The following table gives calculated values of density of states at the Fermi level and mean nearest-neighbour distance for 7 crystals of two elements. All calculations used LDA and were run in CP2K.

```
crystal	structure	DOS at the Fermi level (states/eV per atom)	mean nearest-neighbour distance (Å)
Ti3Sn	Cu3Au type	1.18	2.88
Ti3Hg	Cu3Au type	1.08	2.86
Ti3Ag	Cu3Au type	2.07	2.83
Ti3Zn	Cu3Au type	0.87	2.77
GaAs	NiAs type	0.39	2.65
NiSi	Pnma	0.25	2.24
NiSi	P6_3/mmc	0.47	2.21
```

In general, the larger the mean nearest-neighbour distance, the higher the density of states at the Fermi level, although the trend is not strict. The trend does not hold for every pair. Ti3Sn has the larger mean nearest-neighbour distance (2.88 Å against 2.83 Å), yet its density of states at the Fermi level is lower than that of Ti3Ag (1.18 states/eV per atom against 2.07 states/eV per atom). At one end of the density of states at the Fermi level range stands Ti3Ag with 2.07 states/eV per atom. At the other end stands NiSi (Pnma) with 0.25 states/eV per atom. Of the crystals in the table, 4 contain titanium. Their mean density of states at the Fermi level is 1.30 states/eV per atom, against 0.37 states/eV per atom for the others.